# Calculated mean nearest-neighbour distance and formation energy for crystals that contain tin

We ran r2SCAN calculations in VASP 6.6.1 for 13 crystals that contain tin, and the table shows the resulting mean nearest-neighbour distance and formation energy.

```
crystal	structure	mean nearest-neighbour distance (Å)	formation energy (eV/atom)
Al2Sn	I4/mmm	2.8724	0.2482
SnSb	rock salt	3.0667	0.0221
BeHgSn2As4	I-4	2.4213	-0.1311
Ge3Sn2Te4Se	Cm	2.8145	-0.1363
Ag2PdSn	Pm	2.8559	-0.1579
Zn4Sn4SbP7	P1	2.4248	-0.2231
Cd4SnSe5	R-3m	2.8589	-0.6031
ZrWSn2Se8	C2/m	2.6153	-0.6272
MgGeSnS3	P3m1	2.7034	-0.6817
Mg2ZnSnO4	Cmmm	2.1856	-1.8909
VSnO4	Pnc2	1.9007	-2.2205
SrCaSn2O6	Imm2	2.1278	-2.4999
ZrSnO3	cubic perovskite	2.2447	-2.5227
```

Crystals with a higher formation energy tend to have a larger mean nearest-neighbour distance as well, though not in every case. The trend does not hold for BeHgSn2As4 and Cd4SnSe5. BeHgSn2As4 has a higher formation energy than Cd4SnSe5 (−0.1311 eV/atom and −0.6031 eV/atom). Its mean nearest-neighbour distance of 2.4213 Å is still smaller than the 2.8589 Å of Cd4SnSe5. Not all of these crystals are necessarily makeable, and calculations like these cannot settle that. Some exist only on paper.